Mean nearest-neighbour distance and net spin moment per atom calculated for films that contain manganese

The table below lists the mean nearest-neighbour distance and net spin moment per atom of 11 films that contain manganese, all calculated with LDA in GPAW.

| crystal | crystal structure | film | mean nearest-neighbour distance (Å) | net moment per atom (μB) |
|---|---|---|---|---|
| MnPt3(111) | Cu3Au type | 8.9 Å | 2.6694 | 1.0 |
| MnZnTe2(001) | Pnnm | 6.3 Å | 2.5741 | 0.8 |
| TaMnGe4(100) | C2/m | 4.1 Å | 2.5651 | 0.4 |
| MnIr(110) | P4/mmm | 3.7 Å | 2.5564 | 1.6 |
| MnSe(001) | rock salt | 7.7 Å | 2.5219 | 2.1 |
| MnGaSn(100) | P4/nmm | 10.1 Å | 2.5094 | 0.8 |
| MnPdGe(10-10) | P-62m | 16.0 Å | 2.5006 | 1.1 |
| MnAl2Ni(110) | P4/mmm | 3.9 Å | 2.4198 | 0.6 |
| MnFe2Si(110) | Heusler | 5.8 Å | 2.3230 | 0.5 |
| Mn3P2Te(100) | – | 8 Å, Te at the surface | 2.3011 | 0.8 |
| MnFe3B2(110) | Fmm2 | 3.5 Å | 1.9735 | 1.2 |

Within this set, the mean nearest-neighbour distance does not follow the net spin moment per atom in any obvious way. At the upper end of the range of mean nearest-neighbour distance lies MnPt3(111) with 2.6694 Å, and at the lower end MnFe3B2(110) with 1.9735 Å.